SIESTA 5.4.2 was used with vdW-DF2 to calculate the volume per atom and band gap of the 9 crystals that contain chlorine tabulated below. Mean atomic mass depends only on the formula, so it is listed as given rather than computed.

```json
[
  {"crystal": "Ca6Sb3Br2Cl", "structure": "P31m", "mean atomic mass (u)": 66.8, "volume per atom (Å³)": 37.413, "band gap (eV)": 1.4},
  {"crystal": "NaICl2O2", "structure": "Cmcm", "mean atomic mass (u)": 42.1, "volume per atom (Å³)": 21.989, "band gap (eV)": 1.5},
  {"crystal": "SrClF", "structure": "P4/nmm", "mean atomic mass (u)": 47.4, "volume per atom (Å³)": 21.267, "band gap (eV)": 5.8},
  {"crystal": "BaClF", "structure": "P4/nmm", "mean atomic mass (u)": 63.9, "volume per atom (Å³)": 24.984, "band gap (eV)": 5.9},
  {"crystal": "KClO3", "structure": "P2_1/m", "mean atomic mass (u)": 24.5, "volume per atom (Å³)": 17.590, "band gap (eV)": 4.5},
  {"crystal": "CaClF", "structure": "P4/nmm", "mean atomic mass (u)": 31.5, "volume per atom (Å³)": 18.376, "band gap (eV)": 5.7},
  {"crystal": "Ca6Bi3Br2Cl", "structure": "P31m", "mean atomic mass (u)": 88.6, "volume per atom (Å³)": 38.731, "band gap (eV)": 1.0},
  {"crystal": "Ca6P3Br2Cl", "structure": "P31m", "mean atomic mass (u)": 44.1, "volume per atom (Å³)": 31.151, "band gap (eV)": 2.1},
  {"crystal": "Ca6As3Br2Cl", "structure": "P31m", "mean atomic mass (u)": 55.0, "volume per atom (Å³)": 32.891, "band gap (eV)": 1.8}
]
```

The largest band gap in the table belongs to BaClF (5.9 eV), and the smallest to Ca6Bi3Br2Cl (1.0 eV). Sorting the table by band gap shows that the volume per atom is mostly smaller where the band gap is larger, though not in every case. BaClF and KClO3 go against this tendency. The band gap of BaClF is larger (5.9 eV compared with 4.5 eV), but its volume per atom, at 24.984 Å³, is larger than the 17.590 Å³ of KClO3. For Ca6P3Br2Cl 2.1 eV, Ca6As3Br2Cl 1.8 eV, Ca6Sb3Br2Cl 1.4 eV, Ca6Bi3Br2Cl 1.0 eV, the band gap decreases without interruption as the changing element moves down its group.